Calculated minimum direct gaps for crystals that contain indium

We calculated minimum direct gaps for 13 crystals that contain indium with mBEEF, using VASP, and put the results in the table below. The geometries come from an earlier relaxation with r2SCAN. The mean atomic mass follows directly from the chemical formula, so no calculation was needed for it.

| crystal | minimum direct gap (eV) | mean atomic mass (u) |
|---|---|---|
| LiInSi2O6 (C2/c) | 4.822 | 27.4 |
| MgGaInO4 (R3m) | 2.956 | 39.0 |
| InS (Pnnm) | 2.136 | 73.4 |
| Sc2AlInN4 (Cm) | 2.030 | 36.0 |
| YSc2InN4 (Cm) | 1.900 | 43.7 |
| Al2In3P5 (I-4m2) | 1.848 | 55.3 |
| Al2In2As3P (Amm2) | 1.393 | 67.4 |
| Hf2InPt2Sb (I-42d) | 1.031 | 164.0 |
| In4CdP4Se (R3m) | 0.986 | 77.5 |
| Al2In3N5 (I-4m2) | 0.877 | 46.8 |
| Al2In3As5 (I-4m2) | 0.836 | 77.3 |
| Al2In3Sb5 (I-4m2) | 0.525 | 100.7 |
| Al2In2SbAs3 (Amm2) | 0.255 | 78.8 |

Of all the crystals listed, LiInSi2O6 comes out with the largest minimum direct gap, 4.822 eV, while Al2In2SbAs3 has the smallest, 0.255 eV. Minimum direct gap and mean atomic mass mostly pull in opposite directions in this table. One exception is InS against Al2In3N5: InS has the larger minimum direct gap (2.136 eV versus 0.877 eV), but its mean atomic mass is higher, 73.4 u versus 46.8 u. There's a further exception with Al2In3As5 and Hf2InPt2Sb. The minimum direct gap of Hf2InPt2Sb (1.031 eV) is larger than that of Al2In3As5 (0.836 eV), and yet the mean atomic mass of Hf2InPt2Sb, 164.0 u, is higher than that of Al2In3As5, 77.3 u. Look at Al2In3N5 0.877 eV, Al2In3P5 1.848 eV, Al2In3As5 0.836 eV, Al2In3Sb5 0.525 eV. One element moves down the group, and minimum direct gap doesn't move in a single direction. Averaged over the 3 crystals that contain antimony, minimum direct gap comes to 0.604 eV. For all the others it's 1.978 eV.